## Elastic constant C12, formation energy, elastic constant C44 and elastic constant C11 across crystals that contain silicon

The rows hold 12 crystals that contain silicon. Their elastic constant C12, formation energy, elastic constant C44 and elastic constant C11 are calculated values, obtained with MACE-MPA-0 in MACE.

| crystal | structure | C12 (GPa) | formation energy (eV/atom) | C44 (GPa) | C11 (GPa) |
|---|---|---|---|---|---|
| MgZnSi2Sb4 | I-4 | 41 | 0.0077 | 21.64 | 60.2 |
| Si2SnC | I-42d | 87 | 0.3288 | 28.05 | 104.8 |
| CoNiPtSi6 | P3m1 | 127 | −0.4147 | 35.72 | 210.4 |
| MnW2Si | Heusler | 220 | 0.0915 | 38.40 | 191.2 |
| Ti12In2SiSn | P-6m2 | 146 | −0.2440 | 43.67 | 146.1 |
| Ir4SiGe | P-6m2 | 448 | −0.1392 | 54.32 | 351.8 |
| VMoSiC | P3m1 | 129 | −0.2088 | 75.14 | 278.3 |
| MnAlNiSi | F-43m | 118 | −0.3686 | 88.38 | 191.7 |
| Cr3FeSi4 | R3 | 102 | −0.3530 | 108.97 | 323.3 |
| Ti3Ni3Si2Ge | P-62m | 88 | −0.7425 | 112.77 | 216.8 |
| VW4Si9Ge | I4mm | 181 | −0.3340 | 159.78 | 457.3 |
| SiPbO3 | cubic perovskite | 138 | −1.8772 | 167.08 | 167.8 |

The formation energy of Si2SnC is the highest here, at 0.3288 eV/atom. That of SiPbO3 is the lowest, at −1.8772 eV/atom. Where the elastic constant C44 is higher, the formation energy is mostly lower. Compare VMoSiC with CoNiPtSi6. The elastic constant C44 is 75.14 GPa for VMoSiC and 35.72 GPa for CoNiPtSi6. The formation energy is −0.2088 eV/atom and −0.4147 eV/atom. So VMoSiC has the higher elastic constant C44 and yet the higher formation energy.